Listed below are the density of states near the Fermi level, c-axis phonon-limited resistivity at 300 K, product of resistivity and mean free path and basal-plane Drude plasma energy of 11 crystals of space group R-3m. All values were obtained from calculations with r2SCAN in the unnamed plane-wave code.

| crystal | DOS within 0.2 eV of the Fermi level (states/eV per atom) | c-axis phonon-limited resistivity at 300 K (μΩ cm) | resistivity × mean free path (×10⁻¹⁶ Ω m²) | basal-plane Drude plasma energy (eV) |
|---|---|---|---|---|
| PdRhO2 | 0.15 | 2621.3 | 25.94 | 4.14 |
| Sc2TeSe | 0.56 | 187.4 | 22.24 | 3.45 |
| Hf2AlC | 0.26 | 59.3 | 18.70 | 5.01 |
| Ti2C | 0.63 | 50.0 | 12.06 | 4.10 |
| Ti3N2 | 0.41 | 30.6 | 21.35 | 2.44 |
| Sc2PSe | 0.39 | 26.9 | 15.67 | 4.83 |
| ScNbC2 | 0.14 | 25.8 | 27.64 | 3.47 |
| Hf2Al3Pd | 0.75 | 21.3 | 14.75 | 3.59 |
| Hf3N2 | 0.25 | 20.3 | 20.47 | 3.25 |
| Hf2Al3Rh | 0.67 | 19.4 | 13.36 | 3.79 |
| Li | 0.46 | 8.6 | 9.81 | 6.75 |

As a rule, the crystals with the larger product of resistivity and mean free path are those with the lower density of states near the Fermi level. An exception is found in Sc2TeSe and Hf2AlC: Sc2TeSe has the larger product of resistivity and mean free path of the two (22.24 ×10⁻¹⁶ Ω m² against 18.70 ×10⁻¹⁶ Ω m²), yet its density of states near the Fermi level is higher than that of Hf2AlC (0.56 states/eV per atom against 0.26 states/eV per atom). Another deviation is observed for Hf2Al3Pd relative to Li. The product of resistivity and mean free path of Hf2Al3Pd is larger (14.75 ×10⁻¹⁶ Ω m² versus 9.81 ×10⁻¹⁶ Ω m²), whereas the density of states near the Fermi level of Hf2Al3Pd, at 0.75 states/eV per atom, is higher than that of Li, at 0.46 states/eV per atom. The lowest density of states near the Fermi level is obtained for ScNbC2, with 0.14 states/eV per atom, and the highest for Hf2Al3Pd, with 0.75 states/eV per atom. Taken together, the 3 crystals that contain aluminium give a mean density of states near the Fermi level of 0.56 states/eV per atom, the remaining ones a mean of 0.37 states/eV per atom.